For 11 crystals of space group Aem2 that contain arsenic, we calculated the formation energy and lattice parameter c with PBEsol, using VASP 6.6.1, and gathered the results in the table. The mean atomic mass is not a calculated result. It follows directly from each crystal's formula.

| crystal | formation energy (eV/atom) | mean atomic mass (u) | c (Å) |
|---|---|---|---|
| CuAg2AsSe4 | −0.01 | 83.8 | 10.458 |
| CdSiAs2 | −0.05 | 72.6 | 11.303 |
| Zn2GeSnAs4 | −0.11 | 77.7 | 11.511 |
| CdGeAs2 | −0.02 | 83.7 | 11.551 |
| Cd2SiSnAs4 | −0.07 | 83.9 | 11.591 |
| GaInAs2 | −0.24 | 83.6 | 11.713 |
| Cd2GeSnAs4 | −0.03 | 89.5 | 11.895 |
| MgZnSn2As4 | −0.18 | 78.3 | 11.944 |
| CdSnAs2 | −0.06 | 95.2 | 12.091 |
| CdPbAs2 | 0.09 | 117.4 | 12.363 |
| GaIn3Sb3As | −0.10 | 106.8 | 12.607 |

GaIn3Sb3As has the largest lattice parameter c in the table, at 12.607 Å, and CuAg2AsSe4 the smallest, at 10.458 Å. A larger lattice parameter c mostly comes with a higher mean atomic mass. MgZnSn2As4 and CuAg2AsSe4 go against this trend. MgZnSn2As4 has the larger lattice parameter c (11.944 Å against 10.458 Å), yet its mean atomic mass is lower, at 78.3 u against 83.8 u. Down the group, the lattice parameter c climbs steadily: CdSiAs2 11.303 Å, CdGeAs2 11.551 Å, CdSnAs2 12.091 Å, CdPbAs2 12.363 Å.